The table lists the volume per atom and density of 16 crystals of space group P3m1, calculated with r2SCAN+SOC in the unnamed code. No calculation is needed for the mean atomic mass, which follows from the formula.

```
crystal      mean atomic mass (u)  volume per atom (Å³)  density (g/cm³)
Al3Ga5N8                       34                 11.01            5.104
Al3Ga2InN6                     35                 11.54            5.026
GaAlP2                         40                 20.42            3.225
Ti3NbAl2N2                     40                 13.32            4.964
Ti3Al2RuN2                     41                 13.08            5.184
Ti3TaAl2N2                     51                 13.24            6.375
TiNb2WC4                       58                 12.73            7.590
ZnCd2S3                        64                 23.36            4.578
ZrCdSeC                        74                 22.85            5.352
AlIn3As3N                      76                 23.56            5.376
Ge3Sn2C                        78                 22.44            5.765
ZnCd2Se3                       88                 26.73            5.458
MgCdHgSe3                      96                 28.09            5.657
MgCd5Te3Se3                   101                 31.60            5.282
ZnCd2Te3                      112                 32.98            5.647
Si2SnPb5                      151                 34.82            7.219
```

Crystals with a larger volume per atom mostly have a higher mean atomic mass as well. GaAlP2 departs from the tendency relative to TiNb2WC4: a larger volume per atom (20.42 Å³ against 12.73 Å³) with a lower mean atomic mass (40 u against 58 u).